**Values of density, band gap, effective hole mass and mean nearest-neighbour distance for crystals that contain magnesium**

The following 11 crystals that contain magnesium are shown with density, band gap, effective hole mass and mean nearest-neighbour distance. The calculations used LAK and were run in VASP 6.6.1.

```
crystal,structure,density (g/cm³),band gap (eV),hole mass (mₑ),mean nearest-neighbour distance (Å)
MgZn3Te4,Pmm2,4.86,1.99,0.288,2.709
Mg3Te2Se,Immm,4.51,0.96,0.517,2.852
MgZnGe2As4,I-4,4.50,0.91,0.160,2.500
Mg2Sb2O7,C2/m,4.45,3.03,4.162,1.917
MgZnTe2,R3m,4.42,1.94,0.318,2.731
Mg2TiGeO6,R3,4.34,3.77,1.645,1.918
CaMg2BiP,P3m1,4.19,0.95,0.227,2.769
MgZnSe2,P-4m2,4.09,2.75,0.452,2.522
MgF2,rutile,3.22,7.99,2.883,1.969
MgS,rock salt,2.65,3.70,0.567,2.603
MgS2,Pa-3,2.55,3.21,1.050,2.254
```

The mean nearest-neighbour distance is largest for Mg3Te2Se (2.852 Å) and smallest for Mg2Sb2O7 (1.917 Å). Crystals with a larger mean nearest-neighbour distance mostly have a smaller effective hole mass. Compare Mg3Te2Se and MgZnGe2As4. The mean nearest-neighbour distance is larger for Mg3Te2Se (2.852 Å) than for MgZnGe2As4 (2.500 Å). The effective hole mass is larger for Mg3Te2Se (0.517 mₑ) than for MgZnGe2As4 (0.160 mₑ). Mg2Sb2O7 and Mg2TiGeO6 have nearly the same mean nearest-neighbour distance, 1.917 Å and 1.918 Å. Their effective hole mass differs clearly, 4.162 mₑ against 1.645 mₑ.